### Crystals with the rutile structure that contain oxygen: elastic constant C13 and lattice parameter c

Here you will find 8 crystals with the rutile structure that contain oxygen, each with its elastic constant C13 and lattice parameter c. None of these values are measured. They come from PET-OMat-S calculations run in UPET 0.3.1.

```
crystal  C13 (GPa)  c (Å)
RuO2         189.4   3.14
SiO2         178.7   2.69
NbO2         163.8   2.95
TiO2         151.1   2.97
GeO2         145.8   2.90
HfO2         141.6   3.22
ZrO2         137.5   3.27
SnO2         126.8   3.24
```

- The highest elastic constant C13 here is that of RuO2, 189.4 GPa, and the lowest is that of SnO2, 126.8 GPa.
- The lattice parameter c and the elastic constant C13 mostly move in opposite directions: a larger lattice parameter c usually comes with a lower elastic constant C13.
- Compare RuO2 with GeO2. Although RuO2 has the larger lattice parameter c (3.14 Å, against 2.90 Å), its elastic constant C13 of 189.4 GPa is higher than the 145.8 GPa of GeO2.
- Down one group of the periodic table, with everything else unchanged, the elastic constant C13 does not follow a single direction: TiO2 151.1 GPa, ZrO2 137.5 GPa, HfO2 141.6 GPa.